### Films with (010) faces and their computed work function and surface energy

Here we gather the calculated work function and surface energy of 17 films with (010) faces. Every value was obtained with PBEsol using GPAW 26.7.0.

```
crystal,crystal structure,film,work function (eV),surface energy (J/m²)
MoCS(010),Cmc2_1,5.0 Å,4.670,0.005
In2Sn(010),C2/m,8.4 Å,3.972,0.518
Ga5Sb4As(010),Cm,6.4 Å,4.731,0.591
PdPtSe4(010),P2_1/c,11.6 Å,5.004,0.746
GaNi2Bi(010),Pmc2_1,12.0 Å,4.313,0.822
Ag3O4(010),P2_1/c,4.6 Å,6.332,1.054
PtGe2(010),Pnnm,6.2 Å,4.636,1.230
Zr2Ti2NbN5(010),Immm,4.4 Å,2.742,1.515
NiPdSi2(010),P2_1/m,6.8 Å,4.721,1.829
NbAl(010),Cmmm,12.9 Å,4.193,1.924
CoNiSiGe(010),P2_1/m,6.5 Å,4.714,2.098
ZrHf3CN(010),Amm2,3.8 Å,3.739,2.310
Ta2SeC(010),Imm2,9.7 Å,4.583,2.326
Al4Co3(010),Cm,5.4 Å,4.225,2.344
Al3NiRu2(010),Cmmm,6.2 Å,4.860,2.437
Pd2Ir(010),Cmmm,5.8 Å,5.413,2.739
VNi2(010),Immm,5.3 Å,4.578,3.288
```

Of all the crystals in the table, Ag3O4(010) has the largest work function, at 6.332 eV, whereas Zr2Ti2NbN5(010) has the smallest work function, at 2.742 eV. In this table, the work function and the surface energy show no clear relation to each other. Although PtGe2(010) and VNi2(010) hardly differ in work function (4.636 eV and 4.578 eV), they are clearly apart in surface energy, the values being 1.230 J/m² for PtGe2(010) and 3.288 J/m² for VNi2(010).